Substitution energy and maximum atomic spin moment across point defects in crystals that contain oxygen

So what we're looking at is substitution energy and maximum atomic spin moment for 13 point defects in crystals that contain oxygen, all calculated with PBEsol in the unnamed code.

```
crystal    crystal structure                      defect  substitution energy (eV)  max. spin moment of an atom (μB)
Ta2O5                   C2/c  Na-doped, cell of 28 atoms                      13.0                             1.056
LaNbO4                I4_1/a  Ru-doped, cell of 48 atoms                       7.8                             0.479
Al2O3                   R-3c  Ru-doped, cell of 70 atoms                       7.1                             0.656
MgSiO3                  C2/c  Sb-doped, cell of 60 atoms                       6.5                             0.201
TiSi2O6                   C2  Ga-doped, cell of 36 atoms                       6.2                             0.114
Zn4SiSnO8              F-43m   P-doped, cell of 56 atoms                       5.3                             0.239
NbVO5                     Cc   N-doped, cell of 28 atoms                       4.9                             0.502
In2Si2O7               Fd-3m  Ga-doped, cell of 44 atoms                       4.5                             0.084
YGaO3                   Pnma  Zn-doped, cell of 40 atoms                       3.0                             0.156
GdO              zinc blende  La-doped, cell of 32 atoms                       0.2                             6.800
BiVO4                 I4_1/a  Zr-doped, cell of 24 atoms                      -0.5                             0.300
FeHO2                 Pmn2_1  Ga-doped, cell of 32 atoms                      -1.1                             0.866
NaNO3                   R-3c  Si-doped, cell of 30 atoms                      -3.1                             0.171
```

The maximum atomic spin moment spans from 0.084 μB for Ga-doped In2Si2O7 up to 6.800 μB for La-doped GdO. Substitution energy and maximum atomic spin moment don't seem to be connected in any clear way for these crystals.

So the defects are taken as neutral, and each energy refers to atoms being exchanged with the pure elements.